SIESTA calculations with PBE give the minimum direct gaps listed here for 13 crystals that contain aluminium. Atomic positions and cells were first relaxed with r2SCAN. The mean atomic mass follows directly from the composition and was not calculated.

| crystal | structure | minimum direct gap (eV) | mean atomic mass (u) |
|---|---|---|---|
| Al2O3 | R3m | 4.34 | 20.4 |
| ScAl2BN4 | P3m1 | 2.41 | 20.7 |
| ScAlBN3 | P3m1 | 2.73 | 20.8 |
| ScAlCu2O4 | C2/m | 2.07 | 32.9 |
| LaScAl2O6 | R32 | 3.77 | 33.4 |
| Sc2Al2Ga2InN7 | Imm2 | 1.47 | 35.4 |
| LaAl2AsO6 | R32 | 1.16 | 36.4 |
| AlInO3 | R-3c | 2.25 | 38.0 |
| La2YAl3O9 | P4/mmm | 3.56 | 39.4 |
| La2ScAlO6 | P4/mmm | 2.95 | 44.6 |
| Hf2Al3C2N3 | Imm2 | 0.18 | 50.4 |
| AlAs | zinc blende | 2.15 | 51.0 |
| LaTiAlPbO6 | F-43m | 2.75 | 51.7 |

Minimum direct gap ranges from 0.18 eV for Hf2Al3C2N3 to 4.34 eV for Al2O3. Here the mean atomic mass says little about the minimum direct gap. ScAlCu2O4 and LaScAl2O6 have nearly the same mean atomic mass, 32.9 u and 33.4 u, but their minimum direct gap differs clearly: 2.07 eV against 3.77 eV. The 4 crystals that contain nitrogen have a mean minimum direct gap of 1.70 eV, the others one of 2.78 eV.